All values in the table come from SevenNet-0+D3(BJ) calculations in SevenNet, and they cover the elastic constant C11 and maximum zone-centre phonon frequency without LO shift of 11 crystals that contain zirconium.

| crystal | C11 (GPa) | max. phonon at Γ, no LO shift (cm⁻¹) |
|---|---|---|
| Zr3HfS8 (I-42m) | 191.07 | 335 |
| Ba3ZrSn2O9 (P-3m1) | 260.97 | 752 |
| ZrSi5N8 (F-43m) | 384.89 | 1115 |
| ZrCuTeO6 (P4_2nm) | 189.16 | 734 |
| ZrAl2PbO6 (P4/mmm) | 332.22 | 871 |
| SrZrI2O2 (P4mm) | 121.83 | 470 |
| ZrPbI2O2 (P4mm) | 110.49 | 433 |
| ZrPdGe (half-Heusler) | 158.47 | 178 |
| BaZrI2O2 (P4mm) | 115.00 | 464 |
| Ba3ZrHf2O9 (P-3m1) | 291.77 | 778 |
| CaZrI2O2 (P4mm) | 126.52 | 480 |

The highest maximum zone-centre phonon frequency without LO shift belongs to ZrSi5N8 (1115 cm⁻¹), while ZrPdGe has the lowest (178 cm⁻¹). There is a tendency for a higher elastic constant C11 to come with a higher maximum zone-centre phonon frequency without LO shift. Against this, Zr3HfS8 has a higher elastic constant C11 than SrZrI2O2 (191.07 GPa against 121.83 GPa), while its maximum zone-centre phonon frequency without LO shift is lower: 335 cm⁻¹ against 470 cm⁻¹. With one element moving down its group, as in CaZrI2O2 480 cm⁻¹, SrZrI2O2 470 cm⁻¹, BaZrI2O2 464 cm⁻¹, the maximum zone-centre phonon frequency without LO shift falls throughout. Calculations of this kind don't show whether all of these crystals can actually be made, and some of them exist only on paper.